Copper-doped crystals: substitution energy, change in volume per atom and distance to the site's neighbours

Here we give the substitution energy, change in volume per atom and distance to the site's neighbours of 15 copper-doped crystals. The values come from r2SCAN+rVV10 calculations in the unnamed code.

```
crystal      crystal structure                      defect  substitution energy (eV)  change in volume (%)  mean distance to neighbours (Å)
Au                         fcc  Cu-doped, cell of 27 atoms                       0.0                -1.109                             2.84
Ag                         fcc  Cu-doped, cell of 27 atoms                       0.4                -1.108                             2.84
Ti3NbSi2Ge2                 Pm  Cu-doped, cell of 32 atoms                       0.7                -0.780                             2.77
Ga5Ni                   I4/mcm  Cu-doped, cell of 24 atoms                       1.0                 1.305                             2.60
CoSi                     P2_13  Cu-doped, cell of 32 atoms                       1.7                 0.935                             2.54
Cr3Rh                    Pm-3n  Cu-doped, cell of 32 atoms                       0.5                -0.791                             2.50
Al4Ni3Rh                P4/mmm  Cu-doped, cell of 32 atoms                       0.8                 0.534                             2.49
Pd2Si                    P-62m  Cu-doped, cell of 27 atoms                       0.9                -0.728                             2.43
PtS                     P4_2/m  Cu-doped, cell of 32 atoms                       0.7                -0.040                             2.34
GeSe                      Pnma  Cu-doped, cell of 32 atoms                       0.7                -0.181                             2.32
SiC                       P3m1  Cu-doped, cell of 70 atoms                       5.3                 0.416                             2.00
PbTiO3                    P4mm  Cu-doped, cell of 40 atoms                      10.0                -0.112                             1.95
AlAgO2                P6_3/mmc  Cu-doped, cell of 32 atoms                      -0.2                -1.263                             1.94
SrTiO3                  I4/mcm  Cu-doped, cell of 40 atoms                      10.1                -0.683                             1.94
Ge3N4                   P6_3/m  Cu-doped, cell of 42 atoms                       4.9                 0.586                             1.88
```

Of all crystals here, Cu-doped SrTiO3 has the highest substitution energy. Its value is 10.1 eV. The lowest substitution energy belongs to Cu-doped AlAgO2, with -0.2 eV. The table shows a trend. When the change in volume per atom is larger, the substitution energy is mostly higher too. Among the departures from this tendency is Cu-doped Ga5Ni. Its change in volume per atom of 1.305 % exceeds the -0.683 % of Cu-doped SrTiO3, whereas its substitution energy (1.0 eV) is lower than the 10.1 eV found for Cu-doped SrTiO3. The mean substitution energy is 6.9 eV for the 3 crystals that contain titanium, and 1.4 eV for the rest.

All defects here carry no charge. The energies assume that atoms are exchanged with the pure elements.